Results for crystals of two elements: density, volume per atom and Fermi velocity

Calculations with HSE12s in VASP gave the density, volume per atom and Fermi velocity of the 8 crystals of two elements listed here.

| crystal | structure | density (g/cm³) | volume per atom (Å³) | mean Fermi velocity (×10⁵ m/s) |
|---|---|---|---|---|
| Al2Pt | antifluorite | 8.1 | 17.009 | 11.93 |
| GaP | rock salt | 5.0 | 16.631 | 9.41 |
| Al2Ir | antifluorite | 8.2 | 16.546 | 9.78 |
| Al2Ru | antifluorite | 5.3 | 16.103 | 9.56 |
| TiSi | CsCl type | 4.3 | 14.673 | 3.79 |
| NbSi2 | I4/mmm | 5.7 | 14.400 | 8.55 |
| TiSi2 | I4/mmm | 4.2 | 13.874 | 6.72 |
| HfBe2 | P6/mmm | 8.4 | 12.967 | 6.62 |

At 11.93 ×10⁵ m/s, Al2Pt showed the highest Fermi velocity of the table. TiSi showed the lowest Fermi velocity, at 3.79 ×10⁵ m/s. Crystals with a larger volume per atom mostly had a higher Fermi velocity as well. TiSi was an exception when compared with TiSi2. Its volume per atom was larger, 14.673 Å³ against 13.874 Å³, and yet its Fermi velocity was lower, 3.79 ×10⁵ m/s against 6.72 ×10⁵ m/s. Averaged over the 3 crystals that contain aluminium, the Fermi velocity was 10.42 ×10⁵ m/s. For the remaining crystals the mean was 7.02 ×10⁵ m/s.